Here are 7 point defects in crystals that contain oxygen with their density of states near the Fermi level, change in volume per atom and distance to the site's neighbours, calculated with r2SCAN using the unnamed code.

\begin{tabular}{lrrrrr}
\hline
crystal & crystal structure & defect & DOS within 0.4 eV of the Fermi level (states/eV per atom) & change in volume (\%) & mean distance to neighbours (Å) \\
\hline
VO2 & rutile & 6.25\% Se & 0.20 & 13.9 & 2.4481 \\
Ba2TiRuO6 & Fm-3m & Zr-doped, cell of 40 atoms & 0.21 & 2.1 & 2.0650 \\
Ti2O3 & R-3c & 16.7\% F & 0.35 & 2.0 & 2.2599 \\
TiIrO4 & Cmmm & 12.5\% N & 0.25 & 0.9 & 1.9710 \\
RuO2 & P4\_2/mnm & N-doped, cell of 24 atoms & 0.57 & 0.4 & 1.8874 \\
IrO2 & P4\_2/mnm & Ru-doped, cell of 24 atoms & 0.46 & -0.3 & 1.9737 \\
Rh2WO6 & P4\_2/mnm & Cr-doped, cell of 36 atoms & 0.25 & -1.5 & 1.9371 \\
\hline
\end{tabular}

Of all the crystals here, VO2 with 6.25% Se has the largest change in volume per atom (13.9 %) and Cr-doped Rh2WO6 the smallest (−1.5 %). Crystals with a larger distance to the site's neighbours mostly have a larger change in volume per atom as well, though not in every case. Ti2O3 with 16.7% F doesn't follow this. Its distance to the site's neighbours is larger than that of Zr-doped Ba2TiRuO6 (2.2599 Å against 2.0650 Å), yet its change in volume per atom, 2.0 %, is smaller than the 2.1 % of Zr-doped Ba2TiRuO6.